### Tabulated lattice parameter a and density of states near the Fermi level for crystals of space group P4/mmm that contain oxygen

Each of the 10 crystals of space group P4/mmm that contain oxygen in the table has been treated with LDA in GPAW 26.7.0, and the lattice parameter a and density of states near the Fermi level given there are the results of these calculations.

\begin{tabular}{lrr}
\hline
crystal & a (Å) & DOS within 0.2 eV of the Fermi level (states/eV per atom) \\
\hline
CaCuO2 & 3.7857 & 0.17 \\
Ba2TiTaO6 & 3.9975 & 0.21 \\
TiNbPb2O6 & 3.9434 & 0.23 \\
La2AlFeO6 & 3.7484 & 0.25 \\
CaNbSO2 & 3.9211 & 0.27 \\
TiTaPb2O6 & 3.9498 & 0.28 \\
TiCrPb2O6 & 3.8346 & 0.30 \\
CuPbO2 & 3.8779 & 0.34 \\
La2ScTiO6 & 3.9300 & 0.38 \\
SrWSeO2 & 3.9682 & 0.54 \\
\hline
\end{tabular}

In this set, knowing the density of states near the Fermi level of a crystal says little about its lattice parameter a. Of the crystals listed, SrWSeO2 has the highest density of states near the Fermi level, at 0.54 states/eV per atom, and CaCuO2 the lowest, at 0.17 states/eV per atom.

These results do not settle whether every crystal in the list can be made, and some of them have been described only on paper.